A look at crystals that contain silicon through their mean nearest-neighbour distance and formation energy

None of the numbers in this table were measured. They are the mean nearest-neighbour distance and formation energy of 9 crystals that contain silicon, computed with MACE-MPA-0 in MACE.

<table>
<tr><th>crystal</th><th>mean nearest-neighbour distance (Å)</th><th>formation energy (eV/atom)</th></tr>
<tr><td>HfSi2SnO8 (Cm)</td><td>1.84</td><td>−2.65</td></tr>
<tr><td>Mg2Zn2SiGeO8 (Imm2)</td><td>1.84</td><td>−2.27</td></tr>
<tr><td>SiPbO4 (Pmn2_1)</td><td>1.90</td><td>−1.69</td></tr>
<tr><td>TaNb3SiC3 (P3m1)</td><td>2.27</td><td>−0.58</td></tr>
<tr><td>Co5Pd3Si8 (Cm)</td><td>2.30</td><td>−0.53</td></tr>
<tr><td>CuSiAsS (R3m)</td><td>2.24</td><td>−0.28</td></tr>
<tr><td>Si3Sn (C2/m)</td><td>2.42</td><td>0.09</td></tr>
<tr><td>W2SiGe (Pmm2)</td><td>2.53</td><td>0.12</td></tr>
<tr><td>NbSiC2 (P-4m2)</td><td>1.94</td><td>0.14</td></tr>
</table>

As a rule of thumb, the mean nearest-neighbour distance follows the formation energy here. A crystal whose formation energy is higher mostly has a mean nearest-neighbour distance that is larger. One exception is NbSiC2. Its formation energy of 0.14 eV/atom is higher than the −0.53 eV/atom of Co5Pd3Si8, but its mean nearest-neighbour distance, at 1.94 Å, is smaller than that of Co5Pd3Si8, at 2.30 Å. Of the crystals in the table, 3 contain oxygen. Their mean formation energy is −2.20 eV/atom, against −0.17 eV/atom for the others. Of all the crystals in the table, NbSiC2 has the highest formation energy, at 0.14 eV/atom, and HfSi2SnO8 has the lowest, at −2.65 eV/atom.